You'll find 8 point defects in crystals that contain oxygen listed below together with their outward shift of the neighbours and maximum shift of a host atom, each calculated with SevenNet-l3i5 using SevenNet.

\begin{tabular}{lrrrr}
\hline
crystal & crystal structure & defect & mean outward shift of neighbours (Å) & max. shift of a host atom (Å) \\
\hline
Mg2Al3InO8 & Cm & O vacancy (site 7 of 8), cell of 55 atoms & -0.1 & 0.13 \\
SiGeO4 & Pmmm & Si-on-Ge antisite (site 2 of 2), cell of 36 atoms & -0.1 & 0.08 \\
Hf3Ti3N4O6 & Cm & Ti-on-Hf antisite (site 2 of 3), cell of 48 atoms & -0.1 & 0.09 \\
Na2WO4 & spinel & Na vacancy, cell of 27 atoms & 0.1 & 0.13 \\
ZrHf2TiO8 & Cm & Ti-on-Hf antisite (site 2 of 2), cell of 36 atoms & 0.0 & 0.13 \\
CeO2 & I4\_1/amd & Ce vacancy, cell of 29 atoms & 0.3 & 0.44 \\
Al2GaInO6 & R3 & In-on-Al antisite (site 2 of 2), cell of 40 atoms & 0.2 & 0.23 \\
Hf2WMoO10 & Cm & O vacancy (site 7 of 8), cell of 27 atoms & 0.3 & 0.39 \\
\hline
\end{tabular}

The maximum shift of a host atom ranges from 0.08 Å for the Si-on-Ge antisite in SiGeO4 up to 0.44 Å for the Ce vacancy in CeO2. If you compare two crystals, the one with the larger outward shift of the neighbours usually has the larger maximum shift of a host atom as well.